For 14 point defects in crystals that contain germanium we have calculated the change in volume per atom and distance to the site's neighbours with PBEsol, using VASP, and the results are collected in the following table.

```
crystal     crystal structure                                            defect  change in volume (%)  mean distance to neighbours (Å)
GeSnSb2                 I-42d                                          12.5% Bi                 0.623                            3.134
GePb4C3                 P-4m2                                           8.33% B                -0.163                            2.324
LaIrGe3                  I4mm                                          16.7% Ga                -0.214                            2.583
Co4SiGe3                   R3  6.25% Fe, −1% biaxial strain in the (0001) plane                 0.035                            2.583
Si3Ge                  Pmc2_1                        Ga-doped, cell of 32 atoms                -0.004                            2.385
Si4GeC3                 P-4m2                         N-doped, cell of 32 atoms                -0.596                            1.945
Si2GeN4                 I-42d                        Sb-doped, cell of 28 atoms                 4.880                            2.077
Si3GeO8                  C2/m                                           4.17% N                 0.543                            1.836
Si5GeN8                    Pm                        Bi-doped, cell of 28 atoms                 5.127                            2.119
Si4Ge5Sn                I-4m2                                          12.5% Al                 1.060                            2.458
Si3Ge3C2                 Pmm2                                           8.33% B                -3.423                            2.023
Si3Ge5                     Cm                                          16.7% Sb                 4.173                            2.613
Si3Ge3N8                   Pm                                           12.5% C                 2.581                            1.863
Tl2CdGeTe4              I-42m                                            25% Pb                -2.368                            3.448
```

Between the distance to the site's neighbours and the change in volume per atom no clear relation can be seen in this table. Co4SiGe3 with 6.25% Fe and Si3Ge5 with 16.7% Sb have nearly the same distance to the site's neighbours, 2.583 Å and 2.613 Å, but clearly different change in volume per atom: 0.035 % for Co4SiGe3 with 6.25% Fe and 4.173 % for Si3Ge5 with 16.7% Sb. Averaged over the 3 crystals that contain nitrogen, the change in volume per atom comes to 4.196 %, compared with -0.030 % for the rest.